Calculated effective electron mass and band gap of crystals of three elements

The table lists the effective electron mass and band gap of 12 crystals of three elements, calculated with mBJ in VASP 6.6.1. Structural relaxation was done separately, with PBE, prior to these calculations. No calculation is needed for the mean atomic mass, which follows from the formula.

| crystal | structure | electron mass (mₑ) | mean atomic mass (u) | band gap (eV) |
|---|---|---|---|---|
| HfSi2O6 | C222 | 5.3 | 37 | 7.7 |
| Mg3N2O8 | P2_1/c | 0.8 | 18 | 7.7 |
| MgBeO2 | P3m1 | 0.7 | 16 | 5.9 |
| Ge2CO6 | C222 | 0.5 | 28 | 5.7 |
| SnSiO4 | P2_1 | 0.8 | 35 | 4.5 |
| Mg2SeS | P3m1 | 0.3 | 40 | 4.2 |
| Li2ZnO2 | P2_1/c | 0.6 | 22 | 4.0 |
| MgZnSe2 | Cmmm | 0.2 | 62 | 3.2 |
| CsAu3S2 | P-3m1 | 0.5 | 131 | 3.0 |
| Sc4InN5 | I4/mmm | 0.4 | 36 | 1.2 |
| KNbS3 | R3m | 0.5 | 46 | 0.8 |
| Cu2PbO2 | I4_1/amd | 0.4 | 73 | 0.8 |

The band gap and the effective electron mass tend to rise together. Where the band gap is larger, the effective electron mass is mostly larger. Mg2SeS departs from the tendency relative to KNbS3: a larger band gap (4.2 eV against 0.8 eV) with a smaller effective electron mass (0.3 mₑ against 0.5 mₑ). The effective electron mass ranges from 0.2 mₑ for MgZnSe2 to 5.3 mₑ for HfSi2O6.